Table of maximum gap near the Fermi level and maximum atomic spin moment: carbon-doped crystals

Here we compare 12 carbon-doped crystals by their maximum gap near the Fermi level and maximum atomic spin moment. The values are not measured but calculated, with HSE06 in VASP. All structures had first been relaxed with PBEsol, and the calculations were then done on them.

```
crystal   crystal structure                                                            defect  max. gap near the Fermi level (eV)  max. spin moment of an atom (μB)
GaAl3N4               Pm-3m                                         C-doped, cell of 32 atoms                                 2.5                             0.189
AlN               rock salt                                         C-doped, cell of 32 atoms                                 5.0                             0.202
AlBN2                  C222  C-doped, +3% biaxial strain in the (110) plane, cell of 32 atoms                                 2.4                             0.235
InAlN2                  R3m                                         C-doped, cell of 28 atoms                                 1.1                             0.260
Ge2SnN4                Imma                                         C-doped, cell of 28 atoms                                 0.8                             0.308
Y2ScAlN4                R3m                                         C-doped, cell of 32 atoms                                 0.8                             0.310
Mg4HfN4               P-43m                                         C-doped, cell of 36 atoms                                 1.7                             0.343
BeSiN2                I-42d                                         C-doped, cell of 32 atoms                                 2.0                             0.354
Si3N4                P6_3/m                                         C-doped, cell of 42 atoms                                 2.7                             0.379
Si2GeN4              P2_1/m                                         C-doped, cell of 28 atoms                                 2.6                             0.397
Al3NO3                 R-3m                                         C-doped, cell of 28 atoms                                 2.7                             0.397
Ge3N4                 I-43d                                         C-doped, cell of 28 atoms                                 2.4                             0.407
```

- Looking down the column for maximum atomic spin moment, we find the largest value for C-doped Ge3N4 (0.407 μB) and the smallest for C-doped GaAl3N4 (0.189 μB).
- The maximum atomic spin moment and the maximum gap near the Fermi level of these crystals do not appear to be related in any clear way.
- Among the crystals listed, 6 contain aluminium. Their maximum atomic spin moment averages 0.266 μB, compared with 0.365 μB for the others.